Here we have calculated the distance to the site's neighbours and substitution energy for 17 antimony-doped crystals, using PBEsol as the method and GPAW as the program, and collected the results in a table.

```
crystal     crystal structure                                                               defect  mean distance to neighbours (Å)  substitution energy (eV)
SiGe2                    C2/m  Sb-doped, +0.5% biaxial strain in the (001) plane, cell of 36 atoms                             2.62                       0.8
BaCu2AsP                 I4mm                                           Sb-doped, cell of 25 atoms                             2.62                       0.4
Si6Ge                      Cm                                           Sb-doped, cell of 28 atoms                             2.58                       0.9
Si2GeSn                 P-4m2    Sb-doped, +2% biaxial strain in the (001) plane, cell of 32 atoms                             2.61                       0.6
SiP2                     Pa-3                                           Sb-doped, cell of 24 atoms                             2.60                       1.6
CdHg2Te2Se               P3m1                                           Sb-doped, cell of 24 atoms                             2.73                       1.0
SiGe3C                    R3m                                           Sb-doped, cell of 40 atoms                             2.55                       1.2
Se                     P3_121                                           Sb-doped, cell of 27 atoms                             2.67                       0.0
GeSn                     P3m1                                           Sb-doped, cell of 24 atoms                             2.82                       0.3
Ge2SiN4                  Imma                                           Sb-doped, cell of 28 atoms                             2.07                       3.3
Ge4SnC                   P3m1                                           Sb-doped, cell of 24 atoms                             2.60                       0.1
Al4AsP3                   R3m                                           Sb-doped, cell of 32 atoms                             2.56                       1.1
HfSnS4                   Imma                                           Sb-doped, cell of 24 atoms                             2.59                       0.6
SiGe              zinc blende                                           Sb-doped, cell of 32 atoms                             2.58                       0.8
Si4Ge5Sn                  R3m                                           Sb-doped, cell of 30 atoms                             2.66                       0.7
C                     diamond                                           Sb-doped, cell of 32 atoms                             1.92                      14.0
Si2Ge9Sn                 P3m1                                           Sb-doped, cell of 48 atoms                             2.63                       0.4
```

The substitution energy and the distance to the site's neighbours generally move in opposite directions here: where the substitution energy is higher, the distance to the site's neighbours is usually smaller. The comparison of Sb-doped CdHg2Te2Se with Sb-doped Ge4SnC goes against the trend. Although Sb-doped CdHg2Te2Se has the higher substitution energy of the two, 1.0 eV rather than 0.1 eV, its distance to the site's neighbours is larger: 2.73 Å against 2.60 Å. All defects here are neutral, and their energies refer to atoms exchanged with the pure elements.